Density and lattice parameter a of crystals of space group P-6m2 that contain selenium

The density and lattice parameter a shown here for 11 crystals of space group P-6m2 that contain selenium were obtained by calculation, with rev-vdW-DF2 as the method and Quantum ESPRESSO 7.5 as the program.

```
crystal,density (g/cm³),a (Å)
SnPbSeS,5.1,3.896
ReSnSe4,7.5,3.583
NbMoSe2S2,5.7,3.316
HfW3Te2Se6,8.9,3.450
In2TeSe,5.5,4.222
CrWSe4,7.7,3.251
Ga2TeSe,5.2,3.960
TaW3Te2Se6,9.1,3.402
TaNbW2Se8,8.2,3.375
Al2TeSe,3.8,3.936
TiTeSe,5.7,3.589
```

If we compare the lattice parameter a with the density, the one generally rises as the other falls, though not in every case. HfW3Te2Se6 does not fit this tendency: its lattice parameter a is larger than that of NbMoSe2S2 (3.450 Å against 3.316 Å), yet its density is higher (8.9 g/cm³ against 5.7 g/cm³). The density spans from 3.8 g/cm³ for Al2TeSe up to 9.1 g/cm³ for TaW3Te2Se6.